### Calculated maximum zone-centre phonon frequency without LO shift and mean nearest-neighbour distance of elemental crystals

The maximum zone-centre phonon frequency without LO shift and mean nearest-neighbour distance shown below were computed for 16 elemental crystals using optB88-vdW in VASP.

```
crystal        max. phonon at Γ, no LO shift (cm⁻¹)  mean nearest-neighbour distance (Å)
C (diamond)                                  1283.5                                 1.55
Si (diamond)                                  499.3                                 2.37
Ge (diamond)                                  273.0                                 2.49
Ga (Cmce)                                     214.0                                 2.53
Ru (hcp)                                      253.7                                 2.66
Os (hcp)                                      209.8                                 2.70
Tc (hcp)                                      141.9                                 2.71
Ir (hcp)                                      193.0                                 2.74
Al (hcp)                                      265.6                                 2.83
Ti (hcp)                                      188.5                                 2.86
Sn (diamond)                                  175.1                                 2.87
Ta (hcp)                                      184.2                                 2.89
Te (P3_121)                                   126.1                                 2.92
Sn (I4_1/amd)                                 119.4                                 3.08
Sc (hcp)                                      231.4                                 3.18
In (hcp)                                      109.5                                 3.36
```

In most cases, a crystal with a larger mean nearest-neighbour distance than another has a lower maximum zone-centre phonon frequency without LO shift. An example of an exception is provided by Sc and Tc. The mean nearest-neighbour distance is larger for Sc (3.18 Å) than for Tc (2.71 Å), but the maximum zone-centre phonon frequency without LO shift is higher for Sc, at 231.4 cm⁻¹ against 141.9 cm⁻¹. Among these crystals, In has the largest mean nearest-neighbour distance, at 3.36 Å, while C has the smallest, at 1.55 Å.